## Maximum zone-centre phonon frequency without LO shift and shear modulus for a set of crystals of space group Amm2 that contain cobalt

For 18 crystals of space group Amm2 that contain cobalt, the maximum zone-centre phonon frequency without LO shift and shear modulus were calculated with EAM, using LAMMPS 22 Jul 2025, and are given in the following table.

```
crystal      max. phonon at Γ, no LO shift (cm⁻¹)  shear modulus (GPa)
Fe6CoPd                                    313.33                73.10
Fe2CoPd3                                   238.37                46.78
Fe2Co2NiPt                                 324.43                66.98
Fe6CoPt                                    326.42                85.14
Fe4CoNi2Pd                                 268.97                41.14
Fe2CoNi8Pt                                 311.76                70.30
Co2NiPt                                    298.51                58.49
FeCoNi                                     302.68                53.58
Fe2CoNi2Pd3                                258.00                49.73
CoNi2Pd3                                   242.19                47.04
Fe6Co2NiPt3                                277.31                42.28
Co9Ag                                      302.51                55.83
FeCo9                                      317.41                60.84
CoCu                                       296.72                61.40
Fe3Co7                                     309.75                50.88
CoNi3Pd2                                   268.14                54.61
Fe2CoNiPd2                                 258.96                50.87
Fe3CoCuPd                                  262.24                41.18
```

The highest shear modulus in the table belongs to Fe6CoPt, with 85.14 GPa, and the lowest to Fe4CoNi2Pd, with 41.14 GPa. The shear modulus and the maximum zone-centre phonon frequency without LO shift tend to rise together across the table. The tendency does not hold for Fe2CoNi2Pd3 and Fe4CoNi2Pd. With a shear modulus of 49.73 GPa, Fe2CoNi2Pd3 exceeds Fe4CoNi2Pd (41.14 GPa), but the maximum zone-centre phonon frequency without LO shift of Fe2CoNi2Pd3, 258.00 cm⁻¹, is lower than that of Fe4CoNi2Pd, 268.97 cm⁻¹. Another case of this kind concerns CoCu and Fe3Co7. Although the shear modulus of CoCu (61.40 GPa) is higher than that of Fe3Co7 (50.88 GPa), the maximum zone-centre phonon frequency without LO shift of CoCu, 296.72 cm⁻¹, is lower than the 309.75 cm⁻¹ found for Fe3Co7. A mean shear modulus of 64.64 GPa is found for the 5 crystals that contain platinum, and one of 52.84 GPa for the rest.